**Calculated elastic constant C13 and volume per atom of crystals that contain strontium**

The table below gives the elastic constant C13 and volume per atom for 9 crystals that contain strontium. All values were obtained from PET-OMat-S calculations carried out in UPET.

<table>
<tr><th>crystal</th><th>structure</th><th>C13 (GPa)</th><th>volume per atom (Å³)</th></tr>
<tr><td>SrGa2CdPd</td><td>P4/nmm</td><td>51</td><td>22.478</td></tr>
<tr><td>Sr3BiP</td><td>P-6m2</td><td>10</td><td>43.384</td></tr>
<tr><td>SrIrAs</td><td>P6_3/mmc</td><td>41</td><td>23.892</td></tr>
<tr><td>SrNi2O6</td><td>P-31m</td><td>70</td><td>12.573</td></tr>
<tr><td>Sr2NiOsO6</td><td>P4/mmm</td><td>79</td><td>12.666</td></tr>
<tr><td>Sr3Tc2O8</td><td>R-3m</td><td>69</td><td>15.577</td></tr>
<tr><td>Sr4HgSnS6</td><td>P-3m1</td><td>34</td><td>26.453</td></tr>
<tr><td>SrLiAs</td><td>P-6m2</td><td>10</td><td>24.451</td></tr>
<tr><td>Sr2LaFeO6</td><td>R-3</td><td>67</td><td>14.388</td></tr>
</table>

A higher elastic constant C13 is, for most of the crystals, accompanied by a smaller volume per atom. Comparing Sr2NiOsO6 and SrNi2O6 shows a deviation from this behaviour, since Sr2NiOsO6 combines a higher elastic constant C13 (79 GPa against 70 GPa) with a volume per atom that is larger (12.666 Å³ against 12.573 Å³).

The calculations leave open whether all of the crystals considered can be made, as some of them exist only on paper.